Crystals that contain aluminium: minimum optical phonon frequency, volume per atom, maximum zone-centre phonon frequency without LO shift and formation energy

The data cover 14 crystals that contain aluminium. For each one the table gives the minimum optical phonon frequency, volume per atom, maximum zone-centre phonon frequency without LO shift and formation energy. We calculated them with SevenNet-l3i5, using SevenNet 0.13.0.

| crystal | structure | min. optical phonon at Γ (cm⁻¹) | volume per atom (Å³) | max. phonon at Γ, no LO shift (cm⁻¹) | formation energy (eV/atom) |
|---|---|---|---|---|---|
| Al2CoRu | P4/mmm | 136 | 12.69 | 347.39 | -0.6615 |
| AlCoNiRe | P4mm | 93 | 12.39 | 355.75 | -0.1809 |
| AlMo3 | Immm | 93 | 15.61 | 279.51 | -0.1037 |
| MnAl4NiRu2 | Cmmm | 92 | 13.40 | 368.92 | -0.5981 |
| TaAl | P-3m1 | 36 | 17.36 | 394.22 | -0.0442 |
| YSc6AlN8 | Pm | 30 | 11.65 | 680.78 | -1.7537 |
| LaNb2AlO8 | C2 | -33 | 11.97 | 749.20 | -2.7640 |
| Ca3NbAlO7 | I4mm | -48 | 12.70 | 740.45 | -2.8636 |
| AlCuPbAs2 | Pmmm | -52 | 26.16 | 261.99 | 0.1531 |
| NaAl2CuO4 | P-6m2 | -117 | 10.81 | 781.83 | -2.1699 |
| BaCa3Nb2Al2O12 | I4mm | -168 | 12.34 | 929.22 | -2.8505 |
| Lu2YAl3O9 | Cmmm | -225 | 10.06 | 829.79 | -3.1573 |
| TaAlGe2O6 | P4/mmm | -306 | 11.83 | 754.45 | -1.9371 |
| AlIn2B3N6 | P31m | -353 | 9.96 | 1090.93 | -0.1986 |

The largest volume per atom belongs to AlCuPbAs2 (26.16 Å³). The smallest volume per atom belongs to AlIn2B3N6 (9.96 Å³). In most cases, the maximum zone-centre phonon frequency without LO shift is lower where the volume per atom is larger. This is a tendency, not a rule. One exception is TaAl. It has a larger volume per atom than Al2CoRu (17.36 Å³ against 12.69 Å³), but its maximum zone-centre phonon frequency without LO shift is higher (394.22 cm⁻¹ against 347.39 cm⁻¹). This also happens for BaCa3Nb2Al2O12 and YSc6AlN8. BaCa3Nb2Al2O12 has a larger volume per atom than YSc6AlN8 (12.34 Å³ vs. 11.65 Å³). Its maximum zone-centre phonon frequency without LO shift is still higher than that of YSc6AlN8 (929.22 cm⁻¹ vs. 680.78 cm⁻¹). AlCoNiRe and BaCa3Nb2Al2O12 are close in volume per atom, with 12.39 Å³ and 12.34 Å³. Still, their values of maximum zone-centre phonon frequency without LO shift are far apart, 355.75 cm⁻¹ and 929.22 cm⁻¹. In the phonon table, imaginary frequencies have a minus sign. Any structure with such a frequency is not stable in this form.